This table holds the surface energy, ionisation energy, electron affinity and mean nearest-neighbour distance that I calculated for 6 films that contain molybdenum. The calculations were done with HSE06 in the unnamed code.

| crystal | crystal structure | film | surface energy (J/m²) | ionisation energy (eV) | electron affinity (eV) | mean nearest-neighbour distance (Å) |
|---|---|---|---|---|---|---|
| Ba3MoO6(010) | C2/m | 6.0 Å | 0.50 | 5.07 | 1.502 | 2.0987 |
| MoO2(311) | fluorite | 8.9 Å | 2.10 | 5.43 | 3.524 | 1.9869 |
| BaMoO4(001) | I4_1/a | 12.6 Å | 0.35 | 7.98 | 2.366 | 1.9215 |
| CaMoO4(101) | I4_1/a | 4.7 Å | 0.37 | 8.27 | 2.192 | 1.8367 |
| NiMoO4(110) | Cmcm | 4.7 Å | 0.61 | 8.48 | 5.184 | 1.8095 |
| ZnMoO4(001) | P2/c | 9.7 Å | 0.55 | 8.93 | 4.241 | 1.7843 |

I find that ranking the crystals by mean nearest-neighbour distance gives the reverse of the sequence by ionisation energy. I find the highest ionisation energy for ZnMoO4(001) (8.93 eV) and the lowest for Ba3MoO6(010) (5.07 eV).